## Crystals of space group P4/mmm that contain sulfur: calculated density, formation energy and volume per atom

The following table gives calculated density, formation energy and volume per atom for 15 crystals of space group P4/mmm that contain sulfur. The calculations used MACE-MPA-0 and were carried out in MACE. The mean atomic mass follows from the formula, so it does not depend on the method used.

```
crystal     density (g/cm³)  formation energy (eV/atom)  mean atomic mass (u)  volume per atom (Å³)
Lu8Te3SO8             9.427                       −3.09                  97.1                  17.1
Ca2Cd2SO3             4.899                       −1.77                  48.1                  16.3
Sc8Te3SO8             4.746                       −2.89                  45.1                  15.8
La2VCoS6              4.967                       −1.15                  58.0                  19.4
La8Te3SO8             6.370                       −3.16                  82.7                  21.6
La2TiCoS6             4.841                       −1.33                  57.7                  19.8
Mg5ZnS6               2.988                       −1.27                  31.6                  17.6
PrTiSO2               5.559                       −2.55                  50.6                  15.1
Ba2ZrSnS6             4.349                       −1.36                  67.7                  25.8
KLaHf2S6              4.997                       −1.60                  72.7                  24.2
CaRuSO2               4.332                       −1.33                  41.0                  15.7
NaLaTi2S6             3.491                       −1.37                  45.0                  21.4
La2NiSiS6             4.760                       −1.10                  55.7                  19.4
HgPb3Te2S2            7.655                       −0.33                 142.7                  31.0
SnPbSeS               6.554                       −0.48                 109.2                  27.7
```

Of the crystals listed, HgPb3Te2S2 has the largest volume per atom (31.0 Å³) and PrTiSO2 has the smallest volume per atom (15.1 Å³). In most rows, a higher mean atomic mass is paired with a larger volume per atom. Treat this as a tendency, not a rule. When Lu8Te3SO8 and NaLaTi2S6 are compared, the tendency is reversed: Lu8Te3SO8 has the higher mean atomic mass, 97.1 u against 45.0 u, yet its volume per atom is smaller, 17.1 Å³ against 21.4 Å³. The 6 crystals that contain oxygen have a mean volume per atom of 16.9 Å³. The others average 22.9 Å³.

The calculations cover structures regardless of whether they can be made. Some of these crystals exist only on paper.